Results for crystals that contain nickel: maximum atomic spin moments

Below are maximum atomic spin moments for 10 crystals that contain nickel, as obtained from calculations with optB88-vdW in VASP. Relaxation of the structures had been done separately with PBE. The mean atomic mass is not a calculated result. It follows from the chemical formula.

```
crystal     structure  max. spin moment of an atom (μB)  mean atomic mass (u)
Fe7Co5Ni2        Cmmm                              2.72                  57.4
Ni5Pd2           Immm                              0.74                  72.3
HfCoNi          P-4m2                              0.20                  98.7
Sr2NiIrO6        I4/m                              1.64                  52.2
FeCo3Ni4         P2/m                              2.60                  58.4
MnCoNi2         F-43m                              3.12                  57.8
Mn3Ni3AsP2      P-62m                              2.54                  53.1
Mn2Ni5           Immm                              3.34                  57.6
TiNiO3            R3c                              1.51                  30.9
Cs2CoNiCl6      P-3m1                              2.49                  59.6
```

In this table, mean atomic mass and maximum atomic spin moment appear unrelated. Averaged over the 3 entries that contain manganese, the maximum atomic spin moment is 3.00 μB, compared with 1.70 μB for the rest.